### Volume per atom and density for a set of crystals of space group P-3m1 that contain nitrogen

The table lists the volume per atom and density of 14 crystals of space group P-3m1 that contain nitrogen, calculated with r2SCAN in VASP. Mean atomic mass is determined by the formula and was not computed.

| crystal | volume per atom (Å³) | density (g/cm³) | mean atomic mass (u) |
|---|---|---|---|
| Ti5NbN6 | 9.73 | 5.922 | 34.69 |
| TaVN2 | 9.77 | 11.041 | 64.98 |
| NbMo2N3 | 10.27 | 8.810 | 54.47 |
| Nb2MoN3 | 10.54 | 8.503 | 53.96 |
| HfCrN2 | 10.59 | 10.133 | 64.62 |
| HfW2N3 | 10.64 | 15.294 | 98.03 |
| HfWN2 | 10.86 | 14.923 | 97.59 |
| HfMoN2 | 10.90 | 11.520 | 75.61 |
| AlIn2N3 | 11.18 | 7.390 | 49.77 |
| Hf3Mo3C2N4 | 11.40 | 10.969 | 75.28 |
| ZrTaN2 | 11.61 | 10.729 | 75.05 |
| Zr4Nb2CN5 | 11.71 | 7.479 | 52.73 |
| YSc5N6 | 11.99 | 4.592 | 33.14 |
| Hf8Al4CN3 | 15.77 | 10.465 | 99.37 |

No clear relation between mean atomic mass and volume per atom is apparent in this set. Hf8Al4CN3 has the largest volume per atom in the table (15.77 Å³), and Ti5NbN6 has the smallest volume per atom (9.73 Å³).